Crystals that contain zirconium: degree of spin polarisation near the Fermi level, net spin moment per atom and density of states near the Fermi level

Here you will find 12 crystals that contain zirconium with their degree of spin polarisation near the Fermi level, net spin moment per atom and density of states near the Fermi level, each value calculated using PBEsol as implemented in VASP. Structures were relaxed with PBE first, and the properties were then calculated on those fixed structures with a different method.

```
crystal     structure  degree of spin polarisation (%)  net moment per atom (μB)  DOS within 0.2 eV of the Fermi level (states/eV per atom)
ZrCrRu2        P4/mmm                             73.8                     0.551                                                      1.104
SrZrFe2O6      P4/mmm                             64.0                     0.534                                                      0.529
ZrCo6Mo          Pmm2                             35.4                     0.461                                                      1.185
ZrTaCoSi2       I-4m2                              2.4                     0.322                                                      0.711
ZrInFeAu         P4mm                              9.0                     0.314                                                      0.556
ScZr2V           Pmm2                              5.8                     0.253                                                      1.205
Sr2ZrRuO6        I4/m                             95.2                     0.200                                                      0.272
Sr2ZrFeO6       Fm-3m                            100.0                     0.200                                                      0.360
Zr2CrB2        P4/mbm                             43.6                     0.159                                                      0.727
ZrV3N4           Cmmm                             28.3                     0.128                                                      0.709
Zr2VRu3Si3       Amm2                             14.9                     0.108                                                      0.663
ZrVN2            Pmm2                              6.5                     0.047                                                      0.749
```

The largest net spin moment per atom in the table belongs to ZrCrRu2, at 0.551 μB. At the other end, ZrVN2 has the smallest net spin moment per atom, at 0.047 μB. There is no clear trend linking the net spin moment per atom to the degree of spin polarisation near the Fermi level in this set. Among these crystals, 4 contain vanadium. Their mean net spin moment per atom is 0.134 μB, while the rest have a mean net spin moment per atom of 0.343 μB.